### Calculated maximum zone-centre phonon frequency without LO shift and longitudinal speed of sound for crystals that contain silicon

The maximum zone-centre phonon frequency without LO shift and longitudinal speed of sound of 10 crystals that contain silicon follow. They were calculated with MACE, using MACE-MPA-0.

\begin{tabular}{lrr}
\hline
crystal & max. phonon at Γ, no LO shift (cm⁻¹) & longitudinal speed of sound (km/s) \\
\hline
Si2CO6 (C2) & 1141 & 8.000 \\
Si10GeC (Cm) & 517 & 7.096 \\
YbZrSi2 (Amm2) & 353 & 5.023 \\
SrHfRu2Si2 (P4mm) & 322 & 4.459 \\
HfTaSi (Ima2) & 304 & 5.033 \\
ScTaSi2O8 (I-4m2) & 998 & 7.945 \\
Ti2Si3C5 (R3m) & 763 & 9.246 \\
Lu2Si3O9 (P6\_3/mcm) & 1058 & 6.221 \\
TiTaSiC (P4/mmm) & 498 & 6.108 \\
ZrVSi4 (P2) & 397 & 7.917 \\
\hline
\end{tabular}

As a rule, the maximum zone-centre phonon frequency without LO shift is higher where the longitudinal speed of sound is higher. The rule is not strict. Compare Ti2Si3C5 and Lu2Si3O9. The longitudinal speed of sound of Ti2Si3C5 is higher: 9.246 km/s against 6.221 km/s. But its maximum zone-centre phonon frequency without LO shift is lower: 763 cm⁻¹ against 1058 cm⁻¹. For the 3 crystals that contain oxygen, the maximum zone-centre phonon frequency without LO shift averages 1066 cm⁻¹. The remaining crystals average 451 cm⁻¹. Si2CO6 has the highest maximum zone-centre phonon frequency without LO shift in the table, 1141 cm⁻¹. HfTaSi has the lowest maximum zone-centre phonon frequency without LO shift, 304 cm⁻¹.